Calculations with PBE in GPAW 26.7.0 gave the effective electron mass and formation energy listed here. The table holds 11 crystals of space group Immm that contain oxygen. The mean atomic mass does not depend on the method. It follows from the formula.

| crystal | mean atomic mass (u) | electron mass (mₑ) | formation energy (eV/atom) |
|---|---|---|---|
| Si3SnO8 | 27.6 | 0.33 | -2.20 |
| SiGe3O8 | 31.2 | 0.25 | -1.81 |
| ZrSi2SnO8 | 32.8 | 0.34 | -2.37 |
| TiSiSn2O8 | 36.8 | 1.28 | -2.12 |
| SiGeSn2O8 | 38.8 | 0.21 | -1.77 |
| ZrHf2Si4SnO16 | 39.0 | 0.62 | -2.59 |
| SiSn3O8 | 42.7 | 0.21 | -1.78 |
| HfGe3O8 | 43.7 | 0.25 | -1.99 |
| Y2TaNbO8 | 48.3 | 1.06 | -3.09 |
| Hf2SiGeO8 | 48.8 | 0.39 | -2.63 |
| Hf2GeSnO8 | 56.4 | 0.32 | -2.49 |

Crystals with a higher formation energy mostly have a smaller effective electron mass. Compare TiSiSn2O8 with Hf2SiGeO8. TiSiSn2O8 has the higher formation energy: -2.12 eV/atom against -2.63 eV/atom. Its effective electron mass is larger, though: 1.28 mₑ against 0.39 mₑ.

Keep in mind that some of these crystals exist only on paper. The calculations do not show which ones can be made.